Calculations with r2SCAN, run in GPAW, supply the effective hole mass and minimum direct gap of the 10 crystals of space group R-3m in the table. We take the geometries from an earlier relaxation with PBEsol.

```
crystal  hole mass (mₑ)  minimum direct gap (eV)
PtSn3S8             1.0                      1.3
YTlTe2              0.2                      1.4
Cs4HgP2             1.2                      1.5
ZnGeN2              0.6                      1.5
Na4HgP2             0.8                      1.5
B                   0.3                      1.9
CsYTe2              0.4                      2.3
RbYTe2              0.4                      2.5
KYTe2               0.4                      2.5
NaN3                2.2                      4.9
```

Across the table, the minimum direct gap and the effective hole mass appear unrelated. At the top of the range in effective hole mass stands NaN3 with 2.2 mₑ. At the bottom stands YTlTe2 with 0.2 mₑ.